## Exercise on point defects in crystals that contain copper: maximum shift of a host atom, outward shift of the neighbours and density of states near the Fermi level

For this exercise we calculated the maximum shift of a host atom, outward shift of the neighbours and density of states near the Fermi level of 12 point defects in crystals that contain copper with PBE, using VASP, and collected the results in the table.

```
crystal	crystal structure	defect	max. shift of a host atom (Å)	mean outward shift of neighbours (Å)	DOS within 0.4 eV of the Fermi level (states/eV per atom)
ZnBe4Cu	F-43m	Cu vacancy, cell of 47 atoms	0.079	-0.013	0.159
Al2Cu	CdI2 type	Cu vacancy, cell of 26 atoms	0.074	-0.011	0.294
Al2CuAg2	Immm	Cu-on-Al antisite, cell of 35 atoms	0.095	-0.032	0.302
MgCu2	cubic Laves	Mg vacancy, cell of 23 atoms	0.213	-0.015	0.360
Al6Cu2Ru	P-3m1	Ru vacancy, cell of 35 atoms	0.062	-0.001	0.369
Al4CuPt	I422	Cu-on-Al antisite, cell of 24 atoms	0.135	-0.021	0.387
MnAl4Cu	I422	Mn-on-Al antisite, cell of 24 atoms	0.096	-0.025	0.476
Co2CuS4	spinel	Co-on-Cu antisite, cell of 28 atoms	0.093	-0.092	0.536
CuS2	Pa-3	S vacancy, cell of 23 atoms	0.142	0.045	0.537
CuTe2	Pa-3	Cu-on-Te antisite, cell of 24 atoms	1.005	0.056	0.541
AlNiCu	P3m1	Ni vacancy, cell of 26 atoms	0.073	-0.004	0.569
CuPt7	Fm-3m	Pt vacancy (next to 2 Cu and 10 Pt), cell of 31 atoms	0.090	-0.055	1.208
```

The maximum shift of a host atom does not follow the density of states near the Fermi level in any recognisable way in this set. The Co-on-Cu antisite in Co2CuS4 (0.536 states/eV per atom) and the Cu-on-Te antisite in CuTe2 (0.541 states/eV per atom) are close in density of states near the Fermi level, yet they stand well apart in maximum shift of a host atom, at 0.093 Å and 1.005 Å. The density of states near the Fermi level is highest for the Pt vacancy in CuPt7, at 1.208 states/eV per atom, and lowest for the Cu vacancy in ZnBe4Cu, at 0.159 states/eV per atom.